Crystals that contain scandium: band gaps

The table lists the band gaps of 13 crystals that contain scandium, as calculated with PBE in SIESTA. The calculations were performed on structures previously relaxed at the LDA level. The column of mean atomic masses is taken from the formulas and does not stem from the calculations.

```
crystal    structure  band gap (eV)  mean atomic mass (u)
ScAlN2         P-6m2           1.71                    25
ScAlN2          R-3m           0.69                    25
ScAl2GaN4       P3m1           2.92                    28
ScTiO3           R3c           0.00                    28
Sc2InN3         C2/m           0.83                    41
LaYSc2O6       P-3m1           3.33                    41
Cs2NaScF6      Fm-3m           7.16                    45
Sc2CdS4       spinel           0.83                    47
YScInN3         C2/m           0.96                    48
La2ScGaO6        R-3           4.48                    49
ScMn2       P6_3/mmc           0.00                    52
LuScO3          P3m1           3.62                    54
ScBiO3          P3m1           1.49                    60
```

The values in the table give no indication of a clear link between the mean atomic mass and the band gap.